## The mean nearest-neighbour distance and band gap of films that contain oxygen from calculation

Listed below are the mean nearest-neighbour distance and band gap of 10 films that contain oxygen. All values were calculated with PBE in VASP 6.6.1.

```
crystal,crystal structure,film,mean nearest-neighbour distance (Å),band gap (eV)
Sr2CuO3(001),Immm,6.4 Å,2.17,0.00
PtOsO4(010),Cmmm,9.7 Å,1.99,0.00
Ga2CO(11-20),P3m1,8.3 Å,1.95,0.00
Mg7Zn2O9(110),–,"14 Å, Zn at the surface",2.09,1.23
Ta2O5(100),Pmmn,9.7 Å,1.92,2.29
HfTiO4(100),P-42_1m,7.1 Å,1.92,2.53
ZrTiO4(001),P2_1,10.3 Å,1.97,2.64
LiTaO3(11-20),R3c,5.2 Å,1.87,3.83
Li2CO3(001),C2/c,11.5 Å,1.50,5.01
BeO(100),P4_2/mnm,9.3 Å,1.58,5.71
```

Sr2CuO3(001) has the largest mean nearest-neighbour distance in the table (2.17 Å), and Li2CO3(001) has the smallest mean nearest-neighbour distance (1.50 Å). The crystals with a larger band gap mostly have a smaller mean nearest-neighbour distance. Mg7Zn2O9(110) runs against this tendency: its band gap is larger than that of Ga2CO(11-20) (1.23 eV vs. 0.00 eV), but its mean nearest-neighbour distance is larger (2.09 Å vs. 1.95 Å).